Below are calculated birefringence and maximum zone-centre phonon frequency without LO shift for 14 crystals of three elements. The method throughout is PBEsol, and the code is VASP.

| crystal | structure | birefringence, extraordinary less ordinary index | max. phonon at Γ, no LO shift (cm⁻¹) |
|---|---|---|---|
| RbKH2 | P4/mmm | -0.003 | 766.0 |
| Cs3AlF6 | Fm-3m | 0.000 | 555.9 |
| B2AsP | P3m1 | 0.111 | 761.2 |
| K2Na3Cl5 | I4/mmm | -0.007 | 232.7 |
| Sc3GaO6 | R3 | -0.076 | 641.9 |
| LiH2N | I-4 | 0.019 | 3384.6 |
| Li3AlH6 | R-3 | -0.040 | 1615.0 |
| Cs2PtH6 | Fm-3m | 0.000 | 2103.7 |
| Cs2SeBr6 | Fm-3m | 0.000 | 218.3 |
| Mg4ZnO5 | I4/m | 0.021 | 522.4 |
| AlAgS2 | P6_3/mmc | 0.243 | 489.9 |
| K2AgCl3 | P-3m1 | -0.089 | 203.6 |
| HfNiSn | half-Heusler | 0.000 | 230.4 |
| TiSn3O8 | I-42m | -0.101 | 706.8 |

As far as this table goes, the birefringence and the maximum zone-centre phonon frequency without LO shift are not related in any obvious way. The maximum zone-centre phonon frequency without LO shift ranges from 203.6 cm⁻¹ for K2AgCl3 up to 3384.6 cm⁻¹ for LiH2N.